**Comparing electron affinity, minimum direct gap and ionisation energy across films that contain antimony**

Each row of the table is one of 15 films that contain antimony. The columns hold electron affinity, minimum direct gap and ionisation energy, and these were computed in GPAW 26.7.0 with LDA. These results rest on structures relaxed with r2SCAN, which is another method than the one used here.

```
crystal            crystal structure    film  electron affinity (eV)  minimum direct gap (eV)  ionisation energy (eV)
InSb(110)                zinc blende   9.3 Å                    3.93                     0.76                   4.644
Ga3In3Sb2As4(010)                 Cm  19.2 Å                    4.43                     0.22                   4.647
GaIn2SbAs2(010)                 Imm2  19.3 Å                    4.42                     0.25                   4.670
AlGa2Sb3(11-20)                 P3m1   8.8 Å                    4.00                     1.05                   4.722
Al2InSb3(010)                   Imm2  20.0 Å                    4.10                     0.90                   4.730
SbAs(11-20)                      R3m  10.1 Å                    4.57                     0.18                   4.740
Li2InSbSe4(100)                I-4m2   8.4 Å                    4.67                     0.25                   4.914
Al2GaSb3(11-20)                 P3m1   8.7 Å                    4.25                     1.15                   4.982
AlGa2Sb2As(11-20)               P3m1   8.5 Å                    4.22                     0.89                   4.995
Ga3Sb2P(100)                    Imm2   8.3 Å                    4.20                     0.93                   5.003
Ga3Sb2As(100)                  I-4m2   4.2 Å                    4.31                     0.72                   5.024
AlGa2SbAs2(11-20)               P3m1   8.2 Å                    4.26                     1.25                   5.122
AlSb(11-20)                 wurtzite  13.0 Å                    4.08                     1.26                   5.127
AlGaSbAs(11-20)                  R3m   4.2 Å                    3.73                     1.63                   5.256
Ga2InSbAs2(11-20)               P3m1   4.3 Å                    4.00                     1.50                   5.334
```

Of all the crystals here, Li2InSbSe4(100) has the largest electron affinity, with 4.67 eV. The smallest electron affinity is found for AlGaSbAs(11-20), with 3.73 eV. Sorting the rows by minimum direct gap reveals a pattern. Crystals whose minimum direct gap is larger tend to have an electron affinity that is smaller, though not in every case. The tendency does not hold everywhere. Take AlGa2SbAs2(11-20) and InSb(110). The minimum direct gap of AlGa2SbAs2(11-20) is 1.25 eV and that of InSb(110) is 0.76 eV, so AlGa2SbAs2(11-20) has the larger minimum direct gap. Even so, the electron affinity of AlGa2SbAs2(11-20) is larger than that of InSb(110), 4.26 eV compared with 3.93 eV. Another exception is Al2GaSb3(11-20) compared with Al2InSb3(010). Al2GaSb3(11-20) has the larger minimum direct gap, 1.15 eV against 0.90 eV. Yet its electron affinity is larger, 4.25 eV compared with 4.10 eV. Averaged over the 7 crystals that contain aluminium, the electron affinity is 4.09 eV. Averaged over all other crystals, it is 4.32 eV.